The table below lists 10 crystals of space group P6_3mc with their formation energy, elastic constant C33 and mean nearest-neighbour distance. All of these values come from PET-OMat-S calculations run in UPET.

\begin{tabular}{lrrr}
\hline
crystal & formation energy (eV/atom) & C33 (GPa) & mean nearest-neighbour distance (Å) \\
\hline
MgHgS2 & -0.7616 & 86 & 2.5037 \\
LiYGe & -0.7192 & 110 & 2.7182 \\
KMgAs & -0.4937 & 35 & 2.8927 \\
SiC & -0.2632 & 531 & 1.8944 \\
CrAlMoC & -0.2008 & 297 & 2.1872 \\
TaAlC2 & -0.0275 & 173 & 2.0344 \\
ScAuC & 0.0763 & 122 & 2.3098 \\
Ge3Pb & 0.1840 & 87 & 2.5746 \\
SiSnC2 & 0.4089 & 391 & 1.9670 \\
GePbC2 & 1.0499 & 293 & 2.0685 \\
\hline
\end{tabular}

- As a rough pattern, crystals with a larger mean nearest-neighbour distance tend to have a lower elastic constant C33, though not every pair follows it.
- LiYGe and MgHgS2 go against the trend. LiYGe has the larger mean nearest-neighbour distance of the two (2.7182 Å versus 2.5037 Å), but its elastic constant C33 of 110 GPa is higher than the 86 GPa we get for MgHgS2.
- If we split the table, the 6 crystals that contain carbon average 301 GPa in elastic constant C33, and the others average 80 GPa.